### Calculated volume per atom and formation energy of crystals that contain antimony

We report here the volume per atom and formation energy of 17 crystals that contain antimony, as calculated at the PBE level in VASP 6.6.1. The mean atomic mass is not a calculated quantity but follows directly from the chemical formula.

| crystal | structure | volume per atom (Å³) | mean atomic mass (u) | formation energy (eV/atom) |
|---|---|---|---|---|
| Y3Al3Sb2N8 | Pm | 14.55 | 43.95 | -0.86 |
| Ti4Co4SbAs3 | P-43m | 15.29 | 64.48 | -0.77 |
| PrVSb3 | Pbcm | 25.47 | 111.43 | -0.55 |
| ScSbTe3 | Cc | 35.26 | 109.90 | -0.52 |
| AlGa3SbAs3 | R3m | 25.23 | 72.83 | -0.30 |
| Al3Ga2Sb2As3 | R3m | 26.18 | 68.87 | -0.29 |
| AlGa3Sb2P2 | I2_12_12_1 | 25.16 | 67.70 | -0.24 |
| Al4Ga4Sb5As3 | P3m1 | 27.64 | 76.27 | -0.22 |
| Pb2BiSbS6 | C2/m | 26.58 | 93.75 | -0.20 |
| Ga6InSb7 | R3m | 30.95 | 98.96 | -0.15 |
| Ga3Sb2P5 | R3m | 22.35 | 60.76 | -0.14 |
| Ga2In3Sb3As2 | R3m | 31.36 | 99.90 | -0.12 |
| Mg14AlSb | P-6m2 | 22.47 | 30.56 | -0.02 |
| Ge2BiSb3Te8 | Cm | 31.20 | 124.31 | 0.00 |
| InB3Sb2P2 | Pm | 18.13 | 56.59 | 0.16 |
| Ge2Sb | P2 | 22.80 | 89.01 | 0.22 |
| CdSnSbN | P3m1 | 25.66 | 91.72 | 0.38 |

A larger volume per atom is, on the whole, accompanied by a higher mean atomic mass. Al4Ga4Sb5As3 and PrVSb3 depart from this pattern: with 27.64 Å³ against 25.47 Å³, Al4Ga4Sb5As3 has the larger volume per atom, yet its mean atomic mass of 76.27 u is lower than the 111.43 u found for PrVSb3. The calculations say nothing about the synthesisability of these crystals, some of which have been proposed only on paper.